Crystals that contain silicon: elastic constant C11 and Young's modulus

The following elastic constant C11 and Young's modulus of 14 crystals that contain silicon come from calculations I ran in CP2K 2026.2 with optB88-vdW.

```
crystal     structure  C11 (GPa)  Young's modulus (GPa)
SiO2        CdI2 type        506                    144
RuSi        CsCl type        474                    243
SiC              R-3m        464                    389
TaSi        rock salt        386                    190
SiS2        CdI2 type        198                     80
ZrSiTe         P4/nmm        173                     92
NiSi2        fluorite        169                    120
SiGe             R-3m        153                    132
SiSe2       CdI2 type        146                     61
HgSiPN           P3m1        138                    104
AuSi        NiAs type        126                     43
LiInSi   half-Heusler         94                     92
SiSn      zinc blende         89                     91
HgSiBiN          P3m1         83                     26
```

Crystals with a higher elastic constant C11 mostly have a higher Young's modulus as well. SiS2 and HgSiPN go against this: SiS2 has the higher elastic constant C11 of the two (198 GPa against 138 GPa), yet its Young's modulus is lower (80 GPa against 104 GPa). There is a further exception in my results. For SiSe2 I obtain an elastic constant C11 of 146 GPa and a Young's modulus of 61 GPa, whereas for LiInSi the values are 94 GPa and 92 GPa. So SiSe2 has the higher elastic constant C11, yet its Young's modulus is lower than that of LiInSi.